This table gives the volume per atom and density of states near the Fermi level of 20 crystals of three elements. The values come from r2SCAN calculations run in VASP 6.6.1.

| crystal | structure | volume per atom (Å³) | DOS within 0.2 eV of the Fermi level (states/eV per atom) |
|---|---|---|---|
| HfTa3N4 | C2/m | 11.1 | 0.28 |
| Ta3Si2Ge4 | C2 | 15.5 | 0.36 |
| SnAs2Te4 | I-4m2 | 30.0 | 0.56 |
| NbCo4Mo | F-43m | 12.1 | 1.72 |
| TaCo2Rh | P4/mmm | 12.7 | 0.66 |
| SrZn2Ge2 | I4/mmm | 20.3 | 0.18 |
| AgAu2Bi | F-43m | 20.6 | 0.37 |
| AlGaNi2 | Heusler | 11.8 | 0.41 |
| ZrNiSi2 | Pmn2_1 | 14.2 | 0.27 |
| SrZnO2 | P4/mmm | 13.9 | 0.06 |
| Hf2CN | R-3m | 12.0 | 0.21 |
| SiGe2C | P-4m2 | 16.4 | 0.04 |
| MgHfHg6 | P-6m2 | 21.5 | 0.45 |
| Zr4CN3 | Cmmm | 12.3 | 0.28 |
| ZnNiCu2 | P4/mmm | 11.6 | 0.27 |
| BeCu2S2 | I4/mmm | 14.5 | 0.24 |
| Ta2VN3 | P-6m2 | 10.1 | 0.05 |
| TaReW | Amm2 | 16.1 | 0.45 |
| Hf2TaN3 | Cm | 11.5 | 0.45 |
| SrCu3O4 | P4/mmm | 13.3 | 0.26 |

The density of states near the Fermi level varies without a clear pattern when the crystals are compared by volume per atom. NbCo4Mo and Hf2CN have nearly the same volume per atom, at 12.1 Å³ and 12.0 Å³. Their values of the density of states near the Fermi level differ clearly, at 1.72 states/eV per atom and 0.21 states/eV per atom.